For 7 crystals that contain oxygen, the table reports the mean nearest-neighbour distance, density and band gap as calculated with PBEsol in GPAW. The formula gives the mean atomic mass directly. It is not an outcome of the calculations. Measured band gaps are usually larger than those that PBEsol gives.

```
crystal           mean nearest-neighbour distance (Å)  mean atomic mass (u)  density (g/cm³)  band gap (eV)
SiC2O6 (C222)                                   1.401                  16.5            2.763          6.494
GaBO3 (R-3c)                                    1.507                  25.7            4.878          3.914
KLaTi2O6 (Amm2)                                 2.088                  37.0            5.194          1.852
LaYV2O6 (Pmn2_1)                                2.054                  42.6            6.172          0.000
TaVO4 (I4_1md)                                  1.972                  49.3            7.492          0.000
NaInO (P4/mmm)                                  2.266                  51.3            5.142          0.000
ScInSeO2 (P2/m)                                 2.166                  54.1            5.416          0.000
```

In most pairs of crystals, the one with the larger mean nearest-neighbour distance also has the higher mean atomic mass. Against the trend, the mean atomic mass of KLaTi2O6 is lower than that of TaVO4, 37.0 u against 49.3 u, although its mean nearest-neighbour distance is larger, 2.088 Å against 1.972 Å.